**Survey of sheets that contain titanium: layer spacing, mean nearest-neighbour distance and energy above the bulk**

Below are 11 sheets that contain titanium with their layer spacing, mean nearest-neighbour distance and energy above the bulk. Every value comes from a PBE+D3(BJ) calculation in VASP.

| crystal | form | layer spacing (Å) | mean nearest-neighbour distance (Å) | energy above the bulk (J/m²) |
|---|---|---|---|---|
| TiTe2 | 4 layers | 6.42 | 2.7500 | 0.69 |
| TiPd2Te4Se2 | 2 layers | 16.15 | 2.6523 | 0.79 |
| TiZnSb2 | 2 layers | 6.67 | 2.6486 | 0.58 |
| ZrHfTi2Se8 | 2 layers | 6.00 | 2.5853 | 0.52 |
| TiPI | 3 layers | 6.05 | 2.5606 | 0.69 |
| TiSe2 | 2 layers | 5.94 | 2.5435 | 0.59 |
| HfTiSe3S | 2 layers | 5.95 | 2.5284 | 0.49 |
| TiTeS | 2 layers | 6.14 | 2.5231 | 0.57 |
| Ti3SnS8 | 2 layers | 5.65 | 2.4356 | 0.47 |
| ZrHf2TiBr4N4 | 2 layers | 8.58 | 2.2721 | 0.27 |
| TiIN | 3 layers | 8.88 | 2.2714 | 0.33 |

There is a tendency for the energy above the bulk to be higher in crystals whose mean nearest-neighbour distance is larger. The tendency does not hold for TiZnSb2 and TiPI. The mean nearest-neighbour distance of TiZnSb2 is larger (2.6486 Å against 2.5606 Å), but its energy above the bulk is lower (0.58 J/m² against 0.69 J/m²).

The trend also fails for ZrHfTi2Se8 relative to TiSe2. Although its mean nearest-neighbour distance is larger (2.5853 Å versus 2.5435 Å), ZrHfTi2Se8 has an energy above the bulk of 0.52 J/m², which is lower than the 0.59 J/m² of TiSe2. TiPd2Te4Se2 and TiZnSb2 have nearly the same mean nearest-neighbour distance, 2.6523 Å and 2.6486 Å, but clearly different energies above the bulk: 0.79 J/m² and 0.58 J/m². Among the 3 crystals that contain tellurium, the mean energy above the bulk is 0.68 J/m². The other crystals give a mean of 0.49 J/m².